# Density of states near the Fermi level, work function and surface energy of films with (100) faces that contain silver

The table below lists the density of states near the Fermi level, work function and surface energy of 6 films with (100) faces that contain silver, calculated with r2SCAN in GPAW 26.7.0.

<table>
<tr><th>crystal</th><th>crystal structure</th><th>film</th><th>DOS within 0.2 eV of the Fermi level (states/eV per atom)</th><th>work function (eV)</th><th>surface energy (J/m²)</th></tr>
<tr><td>AlCuAg(100)</td><td>I4mm</td><td>7.8 Å</td><td>0.30</td><td>4.1</td><td>1.42</td></tr>
<tr><td>Al5Ag(100)</td><td>C2/m</td><td>14.0 Å</td><td>0.37</td><td>4.1</td><td>0.91</td></tr>
<tr><td>Ag2PdSn(100)</td><td>Pmmn</td><td>9.4 Å</td><td>0.37</td><td>4.6</td><td>0.82</td></tr>
<tr><td>NiAg2Sn(100)</td><td>P4/nmm</td><td>6.3 Å</td><td>0.59</td><td>4.5</td><td>1.04</td></tr>
<tr><td>NiCu2Ag(100)</td><td>I-4m2</td><td>5.5 Å</td><td>0.64</td><td>4.7</td><td>1.61</td></tr>
<tr><td>Ti2Ag2SiGe(100)</td><td>Pmn2_1</td><td>3.8 Å</td><td>0.75</td><td>4.0</td><td>1.37</td></tr>
</table>

The surface energy did not follow the work function in any clear way here.